### Formation energy, Fermi velocity and mean nearest-neighbour distance of crystals with the antifluorite structure

The table lists the formation energy, Fermi velocity and mean nearest-neighbour distance of 8 crystals with the antifluorite structure, calculated with SCAN in VASP. The mean atomic mass is not a calculated result. It follows directly from the chemical formula.

```
crystal	mean atomic mass (u)	formation energy (eV/atom)	mean Fermi velocity (×10⁵ m/s)	mean nearest-neighbour distance (Å)
In2Pt	141.57	-0.664	11.793	2.746
Ta2Co	140.28	0.248	3.888	2.542
Hf2Co	138.64	-0.107	4.161	2.631
In2Ge	100.76	0.075	8.883	2.942
In2Si	85.91	0.262	9.046	2.898
Mg2Pt	81.23	-0.802	9.972	2.674
V2Co	53.61	0.378	2.576	2.377
Al2Co	37.63	-0.283	6.029	2.416
```

Crystals with a higher Fermi velocity tend to have a larger mean nearest-neighbour distance. Compare In2Pt (Fermi velocity 11.793 ×10⁵ m/s, mean nearest-neighbour distance 2.746 Å) with In2Ge (Fermi velocity 8.883 ×10⁵ m/s, mean nearest-neighbour distance 2.942 Å). The Fermi velocity is higher for In2Pt, but the mean nearest-neighbour distance is smaller, contrary to the tendency. No crystal in the table exceeds the Fermi velocity of In2Pt, which is 11.793 ×10⁵ m/s, and none falls below that of V2Co, which is 2.576 ×10⁵ m/s. Among the 4 crystals that contain cobalt, the Fermi velocity averages 4.163 ×10⁵ m/s, and among the others it averages 9.923 ×10⁵ m/s.